The maximum atomic spin moment and distance to the site's neighbours of point defects in crystals that contain silicon

The table summarizes HISS results from the unnamed code for the maximum atomic spin moment and distance to the site's neighbours of 17 point defects in crystals that contain silicon.

```
crystal	crystal structure	defect	max. spin moment of an atom (μB)	mean distance to neighbours (Å)
FeCo2Si	Heusler	Pb-doped, cell of 32 atoms	3.4	2.56
SiO2	C2/c	8.33% Br	0.1	2.55
BaSi2	P4_332	Al-doped, cell of 48 atoms	0.2	2.51
BeAg2SiS4	I-4	Sb-doped, cell of 40 atoms	0.1	2.47
Si	Cmcm	Mo-doped, cell of 36 atoms	1.7	2.46
CdSiP2	I-42d	Fe-doped, cell of 40 atoms	3.6	2.45
NiSi2	fluorite	Mn-doped, cell of 24 atoms	4.2	2.40
SiS2	–	4.17% Ga, sheet	0.2	2.40
In2Si2O7	C2/m	Hg-doped, cell of 33 atoms	0.3	2.27
HfSiO4	I4_1/amd	25% V	1.0	2.11
SiC	P6_3mc	Nb-doped, cell of 32 atoms	0.5	2.03
CaSiO3	cubic perovskite	Bi-doped, cell of 40 atoms	0.3	2.03
Si3N4	P6_3/m	Ir-doped, cell of 42 atoms	0.4	1.95
Y2Si2O7	P2_1/m	Sb-doped, cell of 44 atoms	0.2	1.93
Si2N2O	Cmc2_1	Co-doped, cell of 40 atoms	3.0	1.85
Mg2SiO4	P-3m1	Ga-doped, cell of 42 atoms	0.3	1.83
CdSiSnO5	C2/c	Al-doped, cell of 32 atoms	0.4	1.74
```

We find no consistent pattern linking the maximum atomic spin moment to the distance to the site's neighbours in this table. The largest distance to the site's neighbours in the table belongs to Pb-doped FeCo2Si (2.56 Å), and the smallest to Al-doped CdSiSnO5 (1.74 Å). The mean distance to the site's neighbours is 2.04 Å among the 8 crystals that contain oxygen and 2.36 Å among the rest.